**Crystals that contain copper and their density, volume per atom and formation energy**

Here we compare 9 crystals that contain copper. For each, the table gives the density, volume per atom and formation energy. These were calculated with PBE, using VASP 6.6.1. Measured volumes are usually slightly smaller than those from PBE. So measured densities are usually slightly higher.

```
crystal     structure  density (g/cm³)  volume per atom (Å³)  formation energy (eV/atom)
CuPt        CsCl type           15.551                  13.8                      −0.095
Cu3Pd          P4/mmm            9.568                  12.9                      −0.104
Cu3AgRu2S6       C2/m            4.857                  19.7                      −0.103
Cu4TeSeS2         R3m            5.396                  20.2                      −0.125
Cu2MoSnSe6         R3            5.902                  22.9                      −0.199
NbAl3Cu3Mo         Pm            6.570                  14.5                      −0.036
BaGaCuF6         P312            4.267                  16.6                      −2.651
Co7Cu3           P3m1            8.926                  11.2                       0.075
Cu9AuSn2         P3m1            9.153                  15.2                       0.236
```

A larger volume per atom usually means a lower density in this table. The link is a tendency, not an exact one. An exception appears with Cu2MoSnSe6 and BaGaCuF6. Of the two, Cu2MoSnSe6 has the larger volume per atom: 22.9 Å³ versus 16.6 Å³. Its density, however, is higher: 5.902 g/cm³ versus 4.267 g/cm³.

Cu2MoSnSe6 is denser than BaGaCuF6, even with more volume per atom. The explanation lies in the atoms themselves. They weigh 81.6 u on average in Cu2MoSnSe6. In BaGaCuF6, they weigh 42.7 u. With density set by mass over volume per atom, this is the full reason. We see the same break with CuPt and Co7Cu3. For CuPt, the volume per atom is 13.8 Å³. For Co7Cu3, it is 11.2 Å³. So CuPt has the larger volume per atom of the two. Still, its density is higher: 15.551 g/cm³ for CuPt and 8.926 g/cm³ for Co7Cu3. Density is mean atomic mass divided by volume per atom. CuPt has the larger volume per atom. But its mean atomic mass is 129.3 u, compared with 60.3 u for Co7Cu3. That heavier mass makes CuPt the denser crystal.